Volume per atom and band gap in a set of crystals that contain sodium

For 13 crystals that contain sodium, the volume per atom and band gap were calculated with r2SCAN using the unnamed code. The results are collected in the following table. The column for mean atomic mass requires no calculation, since it is determined by the chemical formula.

\begin{tabular}{lrrrr}
\hline
crystal & structure & volume per atom (Å³) & band gap (eV) & mean atomic mass (u) \\
\hline
NaSbTe2 & R-3m & 31.793 & 1.0 & 100.0 \\
NaGeI3 & cubic perovskite & 39.938 & 0.4 & 95.3 \\
NaSiPb & P6\_3/mmc & 23.379 & 0.0 & 86.1 \\
NaBiO2 & P2\_1/m & 18.122 & 1.9 & 66.0 \\
NaLiGa8 & C2/m & 19.084 & 0.0 & 58.8 \\
NaCrSe2 & R-3m & 20.716 & 1.1 & 58.2 \\
NaSiSn & P4/nmm & 26.489 & 0.0 & 56.6 \\
Na3W4O12 & Im-3m & 12.054 & 0.0 & 52.4 \\
NaLiAl2Se4 & C222\_1 & 25.551 & 3.2 & 50.0 \\
NaYS2 & R-3m & 22.654 & 2.7 & 44.0 \\
Na12CuAgHg2O8 & Amm2 & 17.835 & 0.6 & 40.7 \\
NaLaTi2O6 & Cmmm & 11.636 & 2.0 & 35.4 \\
Na9Si4 & P6\_3/mmc & 23.488 & 0.0 & 24.6 \\
\hline
\end{tabular}

The band gap and the mean atomic mass do not appear to be related in any systematic way for these crystals. Taken as a group, the 3 crystals that contain silicon have a mean band gap of 0.0 eV, against 1.3 eV for the rest of the table. Not all of these crystals need exist in practice. Calculations of this kind cannot show whether they can be made, and some exist only on paper.